## The band gap and mean nearest-neighbour distance of crystals of space group P-42m

Calculations with PBEsol, carried out in GPAW, give the band gap and mean nearest-neighbour distance of the 9 crystals of space group P-42m listed below. The mean atomic mass follows from the chemical formula alone and is not a result of the calculations.

\begin{tabular}{lrrr}
\hline
crystal & mean atomic mass (u) & band gap (eV) & mean nearest-neighbour distance (Å) \\
\hline
Si6GeC & 31.6 & 0.00 & 2.131 \\
Si6SnC & 37.4 & 0.00 & 2.157 \\
AlGa6InN8 & 42.0 & 1.44 & 1.961 \\
Cu3AsSe2S2 & 61.0 & 0.00 & 2.303 \\
Ag2AuAsS4 & 77.0 & 0.00 & 2.348 \\
AlGaIn2As4 & 78.3 & 0.26 & 2.512 \\
Mg2CdCu3Sb4 & 83.9 & 0.00 & 2.667 \\
Li2AuAsTe4 & 99.5 & 0.00 & 2.664 \\
ZrHf3Se8 & 104.9 & 0.32 & 2.644 \\
\hline
\end{tabular}

Of all the entries, Mg2CdCu3Sb4 reaches the largest mean nearest-neighbour distance and AlGa6InN8 the smallest mean nearest-neighbour distance, at 2.667 Å and 1.961 Å respectively. On the whole, a larger mean nearest-neighbour distance goes with a higher mean atomic mass in this table. Mg2CdCu3Sb4 and ZrHf3Se8 run against this tendency: the mean nearest-neighbour distance of Mg2CdCu3Sb4 is larger (2.667 Å against 2.644 Å), yet its mean atomic mass is lower (83.9 u against 104.9 u).